### The density of states near the Fermi level, degree of spin polarisation near the Fermi level and lattice parameter a of crystals with the rock-salt structure

For 11 crystals with the rock-salt structure, the density of states near the Fermi level, degree of spin polarisation near the Fermi level and lattice parameter a were computed with r2SCAN in VASP, and the results appear in the table.

```
crystal  DOS within 0.2 eV of the Fermi level (states/eV per atom)  degree of spin polarisation (%)  a (Å)
NdSe                                                           1.7                             83.2  6.016
ErS                                                            3.5                             93.0  5.522
EuO                                                            1.2                             93.4  5.037
HoSb                                                           0.5                             72.1  6.200
HoBi                                                           0.7                             74.9  6.327
CrN                                                            0.3                             72.8  4.192
HoAs                                                           0.2                             58.5  5.791
ErAs                                                           3.5                             96.1  5.785
TbSe                                                           4.6                             91.7  5.764
TbAs                                                           0.1                             66.0  5.849
ErP                                                            2.5                             96.3  5.604
```

Among these crystals, ErP had the highest degree of spin polarisation near the Fermi level, at 96.3 %, and HoAs the lowest, at 58.5 %. The degree of spin polarisation near the Fermi level and the density of states near the Fermi level tended to go up together in this table. Not every pair followed this tendency. ErP had the higher degree of spin polarisation near the Fermi level (96.3 % against 91.7 % for TbSe), yet its density of states near the Fermi level was lower: 2.5 states/eV per atom against 4.6 states/eV per atom. Among the 3 crystals that contain erbium, the degree of spin polarisation near the Fermi level averaged 95.1 %, against 76.6 % among the rest.